# Surface energy and mean nearest-neighbour distance for a set of films that contain arsenic

For 13 films that contain arsenic, the surface energy and mean nearest-neighbour distance below were calculated with PET-MAD-S 1.6 in UPET 0.3.1.

\begin{tabular}{lrrrr}
\hline
crystal & crystal structure & film & surface energy (J/m²) & mean nearest-neighbour distance (Å) \\
\hline
AlGaAsN(11-20) & P3m1 & 5.3 Å & 0.45 & 2.013 \\
Al2AsP(100) & P-4m2 & 9.9 Å & 0.92 & 2.381 \\
Ga3AlAs4(010) & Cm & 4.0 Å & 0.56 & 2.401 \\
Ga2In3As2P3(010) & Cm & 8.3 Å & 0.65 & 2.428 \\
PdAs2(001) & Pa-3 & 9.1 Å & 0.88 & 2.431 \\
GaAs(110) & zinc blende & 12.2 Å & 0.67 & 2.439 \\
AlGa2As3(100) & I-4m2 & 6.1 Å & 0.78 & 2.439 \\
TiAlPdAs(100) & Pmn2\_1 & 5.4 Å & 1.27 & 2.464 \\
GaAlAs2(110) & Pmn2\_1 & 10.8 Å & 1.23 & 2.471 \\
GaIn2As3(11-20) & P3m1 & 6.3 Å & 0.62 & 2.536 \\
Ga3Sb2As(11-20) & P3m1 & 8.5 Å & 0.55 & 2.540 \\
In3Sb2As(11-20) & P3m1 & 4.5 Å & 0.41 & 2.696 \\
InAs(110) & rock salt & 8.0 Å & 0.58 & 2.697 \\
\hline
\end{tabular}

In this table, surface energy and mean nearest-neighbour distance show no clear relation. The 4 crystals that contain indium have a mean surface energy of 0.56 J/m², the others one of 0.81 J/m². Of these, TiAlPdAs(100) has the highest surface energy (1.27 J/m²) and In3Sb2As(11-20) the lowest surface energy (0.41 J/m²).